We used the unnamed code with r2SCAN+D3(BJ)-ATM to calculate the minimum optical phonon frequency, birefringence and volume per atom of 10 crystals that contain titanium. The table shows the values.

| crystal | min. optical phonon at Γ (cm⁻¹) | birefringence, extraordinary less ordinary index | volume per atom (Å³) |
|---|---|---|---|
| TiGeO4 (I-4m2) | 196.51 | 0.022 | 10.919 |
| BaSrTi2O6 (R3m) | 102.83 | -0.060 | 12.376 |
| Ba2HfTiO6 (Fm-3m) | 124.62 | 0.000 | 13.522 |
| SrCaTi2O6 (I-42m) | -84.13 | 0.011 | 11.466 |
| TiSnO4 (I4_1md) | 84.83 | 0.149 | 11.211 |
| TiZnO3 (R-3) | 140.89 | -0.226 | 10.232 |
| CaTiO3 (P4mm) | 135.15 | -0.103 | 11.595 |
| HfTiO4 (I-4m2) | -122.19 | -0.123 | 12.644 |
| ZrTiO4 (I-4m2) | -145.87 | -0.130 | 12.798 |
| Ti2SiGeO8 (I-4m2) | 130.29 | -0.013 | 10.024 |

No clear relation between the volume per atom and the birefringence is apparent in these data. The highest birefringence in the table is that of TiSnO4, 0.149. The lowest is that of TiZnO3, -0.226. In the table, imaginary phonon frequencies are given with a negative sign. Any structure with such a frequency is unstable in this form.